# Volume per atom, elastic constant C33 and shear modulus for a set of crystals of space group P3m1 that contain carbon

This table holds calculated values of the volume per atom, elastic constant C33 and shear modulus for 7 crystals of space group P3m1 that contain carbon, obtained with PBE in the unnamed plane-wave code.

```
crystal,volume per atom (Å³),C33 (GPa),shear modulus (GPa)
Si2Ge2PbC,19.16,85.26,15.81
Si2Ge2SnC,20.10,160.41,26.49
Ge11C,21.90,165.41,43.99
Ga2CO,12.80,198.93,57.94
GePbC2,15.42,292.95,85.74
SiPbC2,14.35,343.08,92.68
ZrHfCN,12.43,529.21,141.63
```

Ge11C has the largest volume per atom in the table, 21.90 Å³, and ZrHfCN has the smallest, 12.43 Å³. On the whole, the shear modulus falls as the volume per atom rises, with some exceptions. Ge11C and Si2Ge2PbC go against this tendency: Ge11C has the larger volume per atom (21.90 Å³ against 19.16 Å³), yet its shear modulus is higher (43.99 GPa against 15.81 GPa). Averaged over the 4 crystals that contain germanium, the volume per atom is 19.14 Å³, compared with 13.19 Å³ for the rest.